### Minimum direct gaps for crystals that contain silicon

For 13 crystals that contain silicon we calculated the minimum direct gaps with PBEsol in FLEUR. The values are set out in the following table. Before these calculations, all structures had been relaxed using PBE. Unlike the other columns, the mean atomic mass is fixed by the formula and not calculated.

```
crystal           mean atomic mass (u)  minimum direct gap (eV)
SiSn3O8 (C2/m)                      43                      1.1
SiO2 (fluorite)                     20                      1.9
SiO2 (I4_1/amd)                     20                      6.4
SnSiO4 (P-42_1m)                    35                      1.7
Si2SnC3 (P3m1)                      35                      1.5
GeSiC2 (P-4m2)                      31                      1.8
SiPbC2 (P3m1)                       65                      0.2
OsSi (P2_13)                       109                      0.5
ZnSiO3 (C2/m)                       28                      2.6
SiGe (Pm)                           50                      0.2
Cr2MoSi6 (C222)                     41                      0.4
SiSnC2 (P-4m2)                      43                      2.0
SiGe (Pmna)                         50                      0.5
```

There is a general tendency for the mean atomic mass to be lower where the minimum direct gap is larger. SiSnC2 and SnSiO4 are an exception: the minimum direct gap of SiSnC2 is larger (2.0 eV against 1.7 eV), but its mean atomic mass of 43 u is higher than that of SnSiO4 (35 u). The 5 crystals that contain oxygen have a mean minimum direct gap of 2.7 eV, against 0.9 eV for the remainder.